### Crystals that contain lutetium: bulk modulus, elastic constant C13 and shear modulus

The numbers in this table are calculated, not measured: bulk modulus, elastic constant C13 and shear modulus for 10 crystals that contain lutetium, from SevenNet-l3i5 runs in SevenNet.

| crystal | bulk modulus (GPa) | C13 (GPa) | shear modulus (GPa) |
|---|---|---|---|
| LuScAl2O6 (P-3m1) | 186.7 | 142.8 | 92 |
| Lu2AlGaO6 (R3) | 177.4 | 109.6 | 70 |
| Ce2LuYO6 (P3m1) | 118.6 | 80.3 | 33 |
| Lu2CdSiO6 (R-3) | 132.5 | 54.9 | 56 |
| LuCo4P2 (P4_2/mnm) | 192.7 | 161.8 | 70 |
| LuGa2BiO6 (P-3m1) | 161.8 | 140.3 | 59 |
| LuPd4P2 (P4_2/mnm) | 128.1 | 110.0 | 23 |
| LuAlIn2O6 (R3) | 158.7 | 98.0 | 70 |
| Lu6AlGaO12 (R-3) | 164.3 | 122.1 | 72 |
| Lu2GaInO6 (R3) | 160.4 | 107.7 | 65 |

There is a general tendency for a higher bulk modulus to come with a higher shear modulus. LuCo4P2 and Lu6AlGaO12 don't fit this. The bulk modulus of LuCo4P2 is higher (192.7 GPa vs. 164.3 GPa), but its shear modulus of 70 GPa is lower than the 72 GPa of Lu6AlGaO12.